### Mean nearest-neighbour distance and work function of films that contain hafnium

Using VASP with LDA, I obtained mean nearest-neighbour distance and work function for 21 films that contain hafnium. These are listed in the table.

<table>
<tr><th>crystal</th><th>crystal structure</th><th>film</th><th>mean nearest-neighbour distance (Å)</th><th>work function (eV)</th></tr>
<tr><td>HfTiN2(110)</td><td>P4/mmm</td><td>8.7 Å</td><td>2.07</td><td>2.7</td></tr>
<tr><td>Hf3C2N(110)</td><td>–</td><td>10 Å, N at the surface</td><td>2.18</td><td>3.3</td></tr>
<tr><td>HfTi2(110)</td><td>C2/m</td><td>5.7 Å</td><td>2.67</td><td>3.6</td></tr>
<tr><td>Hf2Ti3Si5(010)</td><td>–</td><td>10 Å, Hf at the surface</td><td>2.61</td><td>3.7</td></tr>
<tr><td>Hf10Si3Ge2(101)</td><td>–</td><td>10 Å, Ge at the surface</td><td>2.68</td><td>3.8</td></tr>
<tr><td>HfC(110)</td><td>–</td><td>10 Å, C at the surface</td><td>2.20</td><td>3.8</td></tr>
<tr><td>Hf2Si(101)</td><td>I4/mcm</td><td>4.0 Å</td><td>2.68</td><td>3.9</td></tr>
<tr><td>HfNbCN(11-20)</td><td>R3m</td><td>6.3 Å</td><td>2.10</td><td>3.9</td></tr>
<tr><td>Hf10Al2Si3(101)</td><td>–</td><td>10 Å, Al at the surface</td><td>2.69</td><td>4.0</td></tr>
<tr><td>Zr2HfN3(10-10)</td><td>P-3m1</td><td>8.3 Å</td><td>2.13</td><td>4.0</td></tr>
<tr><td>HfTiSi2(010)</td><td>P2_1/m</td><td>7.3 Å</td><td>2.47</td><td>4.0</td></tr>
<tr><td>ZrHf3N4(100)</td><td>Imm2</td><td>6.2 Å</td><td>2.11</td><td>4.1</td></tr>
<tr><td>HfTaC2(11-20)</td><td>R-3m</td><td>4.8 Å</td><td>2.17</td><td>4.1</td></tr>
<tr><td>HfNbN2(11-20)</td><td>P-3m1</td><td>7.5 Å</td><td>2.10</td><td>4.2</td></tr>
<tr><td>Hf2Ta3(110)</td><td>C2/m</td><td>8.8 Å</td><td>2.69</td><td>4.3</td></tr>
<tr><td>Hf3BC2(110)</td><td>–</td><td>10 Å, B at the surface</td><td>2.23</td><td>4.4</td></tr>
<tr><td>ZrHfNi2Sn2(11-20)</td><td>R3m</td><td>6.4 Å</td><td>2.54</td><td>4.5</td></tr>
<tr><td>ZrHfRu2(110)</td><td>–</td><td>9 Å, Zr at the surface</td><td>2.70</td><td>4.5</td></tr>
<tr><td>Hf7Nb2C9(110)</td><td>–</td><td>14 Å, Nb at the surface</td><td>2.23</td><td>4.6</td></tr>
<tr><td>HfRu(110)</td><td>–</td><td>9 Å, Hf at the surface</td><td>2.68</td><td>4.7</td></tr>
<tr><td>Zr2HfS6(11-20)</td><td>P-3m1</td><td>4.7 Å</td><td>2.48</td><td>5.2</td></tr>
</table>

The largest mean nearest-neighbour distance in the table belongs to ZrHfRu2(110) (2.70 Å), the smallest to HfTiN2(110) (2.07 Å). Within this set, the mean nearest-neighbour distance does not follow the work function in any recognizable manner.